Below are the net spin moments per atom of 6 crystals with the Heusler structure. The values come from revTPSS calculations done in VASP 6.6.1, not from measurement. The crystal structures were relaxed beforehand with PBE, a different method from the one used for these values. Unlike the other columns, the mean atomic mass is simply worked out from the formula.

| crystal | mean atomic mass (u) | net moment per atom (μB) |
|---|---|---|
| AlFeCo2 | 50.17 | 1.249 |
| Ta2CoW | 151.17 | 0.267 |
| Ta2CoMo | 129.20 | 0.251 |
| CdFe2Hg | 106.17 | 0.000 |
| CdCo2Hg | 107.72 | 0.000 |
| Mn2CdHg | 105.72 | 0.000 |

In this table, the net spin moment per atom and the mean atomic mass show no clear relation. The mean net spin moment per atom is 0.000 μB among the 3 crystals that contain cadmium and 0.589 μB among all others.